For 11 point defects in crystals that contain phosphorus, the change in volume per atom and distance to the site's neighbours were calculated with PBE using SIESTA, and the results are collected in the table below.

```
crystal    crystal structure                                             defect  change in volume (%)  mean distance to neighbours (Å)
KMnP                  P4/nmm    25% Rb, −1.5% biaxial strain in the (001) plane                  1.60                           3.3585
In2SbP                 P-4m2                                             25% Sn                  2.23                           2.7928
Ga2In5P7                Imm2                         Pb-doped, cell of 28 atoms                  1.86                           2.7445
MgCuPI                  Pmm2                                             25% Te                  4.16                           2.7418
In5AsP4                  R3m                                            8.33% S                  1.50                           2.6989
Mg2PBr                    Cm  11.1% Se, −3% biaxial strain in the (11-20) plane                  0.79                           2.6207
CuPdP                  P-62m                                            16.7% S                  1.02                           2.5691
In5Bi2P3               I-4m2                                             10% Si                 −2.25                           2.5382
AlInP2                  P3m1                                           11.1% Zn                 −0.27                           2.4572
AlIn2SbP2               P3m1                         Ru-doped, cell of 36 atoms                 −1.92                           2.2986
BeGeAsP                  R3m                                            14.3% S                 −0.59                           2.2487
```

The distance to the site's neighbours and the change in volume per atom broadly rise together: entries whose distance to the site's neighbours is larger mostly have a change in volume per atom that is larger too. An exception is KMnP with 25% Rb compared with MgCuPI with 25% Te: although the distance to the site's neighbours of KMnP with 25% Rb is larger (3.3585 Å against 2.7418 Å), its change in volume per atom is smaller (1.60 % against 4.16 %). The change in volume per atom ranges from −2.25 % for In5Bi2P3 with 10% Si up to 4.16 % for MgCuPI with 25% Te.